Calculations with HSE06 in the unnamed plane-wave code supply the maximum atomic spin moment and change in volume per atom of 15 point defects in crystals that contain vanadium, which the following table sets side by side.

| crystal | crystal structure | defect | max. spin moment of an atom (μB) | change in volume (%) |
|---|---|---|---|---|
| Ba3V2O8 | R-3m | 12.5% P | 0.4 | 16.5 |
| Mg2V2O7 | C2/m | P-doped, cell of 33 atoms | 0.4 | 4.8 |
| Sr3V2O8 | R-3m | P-doped, cell of 52 atoms | 0.4 | 4.2 |
| VO2 | Pnma | Nb-doped, cell of 24 atoms | 1.6 | 3.7 |
| LuVO4 | I4_1/amd | 4.17% P | 0.4 | 3.5 |
| LaVO4 | P2_1/c | Hf-doped, cell of 24 atoms | 0.8 | 3.4 |
| CaV2O6 | C2/m | Sn-doped, cell of 27 atoms | 0.9 | 3.2 |
| Ta2VO6 | P4_2/mnm | S-doped, cell of 36 atoms | 2.4 | 2.8 |
| V2O3 | R-3c | Sn-doped, cell of 40 atoms | 2.0 | 1.6 |
| ScV2AgO7 | C2 | Mo-doped, cell of 33 atoms | 0.5 | 1.4 |
| V2O5 | C2/c | 5% N | 0.9 | 1.2 |
| CaVO2 | C2/m | Ti-doped, cell of 32 atoms | 2.4 | 0.4 |
| VPt3 | I4/mmm | Au-doped, cell of 32 atoms | 1.9 | 0.3 |
| Ca2VO3 | C2/m | Ti-doped, cell of 48 atoms | 2.4 | 0.2 |
| ScVO4 | I4_1/a | Mn-doped, cell of 24 atoms | 1.7 | −0.3 |

- No crystal here has a change in volume per atom above that of Ba3V2O8 with 12.5% P, 16.5 %, and none falls below that of Mn-doped ScVO4, −0.3 %.
- The table shows an opposing tendency: a larger change in volume per atom usually goes with a smaller maximum atomic spin moment.
- Compare Nb-doped VO2 with Mo-doped ScV2AgO7. The change in volume per atom is larger for Nb-doped VO2, 3.7 % against 1.4 %, and still the maximum atomic spin moment of Nb-doped VO2 is larger: 1.6 μB against 0.5 μB.